### Minimum optical phonon frequency and maximum zone-centre phonon frequency without LO shift across crystals that contain lead, computed values

For 18 crystals that contain lead we computed the minimum optical phonon frequency and maximum zone-centre phonon frequency without LO shift with PBE in CP2K, and the results are collected in the table. Unlike the other columns, the mean atomic mass needs no calculation. It follows from the formula.

| crystal | structure | min. optical phonon at Γ (cm⁻¹) | max. phonon at Γ, no LO shift (cm⁻¹) | mean atomic mass (u) |
|---|---|---|---|---|
| GePbB2O6 | R-3 | 90 | 1189.2 | 39.7 |
| SrTi2PbO6 | I4mm | 73 | 792.8 | 48.7 |
| Si6SnPb | R3m | 52 | 435.5 | 61.8 |
| Si2Ge2PbC | P3m1 | 58 | 712.3 | 70.1 |
| LiRePb2O6 | Fm-3m | -139 | 794.2 | 70.4 |
| CaCu2PbSe4 | P4/mmm | 31 | 207.9 | 86.3 |
| Ge2SnPb | R3m | 36 | 203.3 | 117.8 |
| SnPbSe2 | Pmm2 | -38 | 89.0 | 121.0 |
| Cs2SnPbI6 | P4/mmm | -58 | 109.2 | 135.3 |
| CdPb2Te2Se | P-3m1 | 30 | 129.1 | 143.5 |
| Pb2TeS | P4/mmm | -85 | 83.8 | 143.5 |
| La2AlPtPb2 | Imm2 | -62 | 296.3 | 152.4 |
| Pb2TeSe | P3m1 | 30 | 114.3 | 155.2 |
| Pb2TeSe | P-4m2 | 15 | 117.8 | 155.2 |
| HgPb2Te2Se | P-3m1 | 18 | 120.1 | 158.2 |
| PbTe | NiAs type | -37 | 101.3 | 167.4 |
| GaPb4 | I4/mmm | -78 | 63.4 | 179.7 |
| HgPdPb4 | I422 | 17 | 133.9 | 189.3 |

There is a tendency in the table: a higher maximum zone-centre phonon frequency without LO shift mostly comes with a lower mean atomic mass. An example that breaks the trend is HgPdPb4, which has a higher maximum zone-centre phonon frequency without LO shift than Pb2TeS (133.9 cm⁻¹ and 83.8 cm⁻¹) but a mean atomic mass that is higher (189.3 u and 143.5 u).

GePbB2O6 has the highest maximum zone-centre phonon frequency without LO shift in the table, at 1189.2 cm⁻¹, and GaPb4 has the lowest maximum zone-centre phonon frequency without LO shift, at 63.4 cm⁻¹. The 3 crystals that contain oxygen have a mean maximum zone-centre phonon frequency without LO shift of 925.4 cm⁻¹, the others one of 194.5 cm⁻¹. When reading the phonon frequencies below, treat any negative entry as an imaginary frequency, which tells us that the structure is not stable as it stands.